The table lists the effective hole mass and band gap of 6 crystals of three elements. All values were calculated with MS2 in VASP 6.6.1. The geometries were not relaxed in these runs. They had been relaxed with rev-vdW-DF2 before.

```
crystal   structure  hole mass (mₑ)  band gap (eV)
GeBi2Te4        R3m             0.2           0.31
Sc2TeSe2        R3m             0.5           0.47
MgPbO2         P4mm             0.9           1.93
AlB2N3           Cm             1.1           3.43
MoTeSe       P6_3mc             1.1           0.74
SnPb2I6        P3m1             1.2           2.17
```

In effective hole mass, SnPb2I6 leads the table with 1.2 mₑ. GeBi2Te4 comes last with 0.2 mₑ. The effective hole mass tends to follow the band gap. It is mostly larger where the band gap is larger.

MgPbO2 and MoTeSe break the tendency. With 1.93 eV, the band gap of MgPbO2 is larger than the 0.74 eV of MoTeSe. Its effective hole mass, 0.9 mₑ, is smaller than the 1.1 mₑ of MoTeSe. Averaged over the 3 crystals that contain tellurium, the effective hole mass is 0.6 mₑ. Averaged over the others, it is 1.1 mₑ.